## Ionisation energy, band gap and electron affinity across films that contain nitrogen

For 13 films that contain nitrogen, the ionisation energy, band gap and electron affinity were computed at the PBE+D4 level with CP2K 2026.2. The table gives the results. Before these calculations, all structures were relaxed with a different method, PBEsol.

\begin{tabular}{lrrrrr}
\hline
crystal & crystal structure & film & ionisation energy (eV) & band gap (eV) & electron affinity (eV) \\
\hline
GaAlN2(11-20) & R3m & 4.7 Å & 5.32 & 1.42 & 3.9 \\
GaAl3N4(11-20) & P3m1 & 7.8 Å & 5.70 & 2.48 & 3.2 \\
Si2N2O(010) & Cmc2\_1 & 5.5 Å & 6.39 & 2.63 & 3.8 \\
GaN(10-10) & wurtzite & 8.3 Å & 5.64 & 1.66 & 4.0 \\
Ga3In3As5N(100) & – & 12 Å, N at the surface & 4.92 & 0.65 & 4.3 \\
Al2In3As4N(010) & R3m & 6.0 Å & 5.02 & 0.45 & 4.6 \\
InAlN2(11-20) & P3m1 & 8.3 Å & 5.31 & 1.06 & 4.2 \\
Ga2PN(11-20) & R3m & 7.0 Å & 5.29 & 1.04 & 4.2 \\
CsCNO(100) & Pnma & 11.7 Å & 5.77 & 4.45 & 1.3 \\
In2AsN(11-20) & P3m1 & 3.9 Å & 5.10 & 1.42 & 3.7 \\
AlGaPN(11-20) & P3m1 & 3.5 Å & 5.72 & 2.51 & 3.2 \\
GaIn2As2N(100) & Imm2 & 7.7 Å & 4.89 & 0.82 & 4.1 \\
AlN(001) & rock salt & 22.2 Å & 4.77 & 3.53 & 1.2 \\
\hline
\end{tabular}

The band gap and the electron affinity tend to move in opposite directions. Where the band gap is larger, the electron affinity is mostly smaller. Compare Si2N2O(010) and GaAl3N4(11-20): the band gap is 2.63 eV for Si2N2O(010) and 2.48 eV for GaAl3N4(11-20), while the electron affinity is 3.8 eV and 3.2 eV. Against the tendency, the electron affinity of Si2N2O(010) is larger. Crystals that contain indium (5 in the table) reach a mean electron affinity of 4.2 eV, compared with 3.1 eV for the rest. Of all entries, Al2In3As4N(010) has the largest electron affinity, 4.6 eV, and AlN(001) the smallest, 1.2 eV.